Calculated work function and mean nearest-neighbour distance of films with (0001) faces

The table lists work function and mean nearest-neighbour distance for 11 films with (0001) faces. All values were calculated with PBEsol in VASP.

```
crystal        crystal structure                    film  work function (eV)  mean nearest-neighbour distance (Å)
HgSn3(0001)             P6_3/mmc                  11.0 Å               4.274                               3.2378
SnBi(0001)                     –  8 Å, Sn at the surface               4.311                               2.9567
LaAl3(0001)                    –  9 Å, Al at the surface               3.286                               2.8533
Te(0001)                  P3_121                  10.0 Å               4.457                               2.8009
LiZn2Hg(0001)                  –  7 Å, Zn at the surface               3.797                               2.7734
MoPb2(0001)               P6_422                   5.0 Å               3.841                               2.7672
In2Pt3(0001)            P6_3/mmc                   6.9 Å               4.824                               2.7049
Cu6RhSn(0001)                  –  8 Å, Rh at the surface               4.923                               2.5616
MoSi2(0001)               P6_222                   4.4 Å               4.316                               2.4985
Co(0001)                     hcp                   7.9 Å               5.083                               2.3845
GaP(0001)                   R-3m                  19.1 Å               4.631                               2.3029
```

The work function ranges from 3.286 eV for LaAl3(0001) to 5.083 eV for Co(0001). The mean nearest-neighbour distance and the work function tend to run opposite. A larger mean nearest-neighbour distance usually comes with a smaller work function. Compare SnBi(0001) and LiZn2Hg(0001). The mean nearest-neighbour distance is larger for SnBi(0001) (2.9567 Å) than for LiZn2Hg(0001) (2.7734 Å). The work function is larger for SnBi(0001) (4.311 eV) than for LiZn2Hg(0001) (3.797 eV). HgSn3(0001) and LaAl3(0001) break the tendency too. HgSn3(0001) has the larger mean nearest-neighbour distance, 3.2378 Å against 2.8533 Å. Yet its work function is larger: 4.274 eV against 3.286 eV.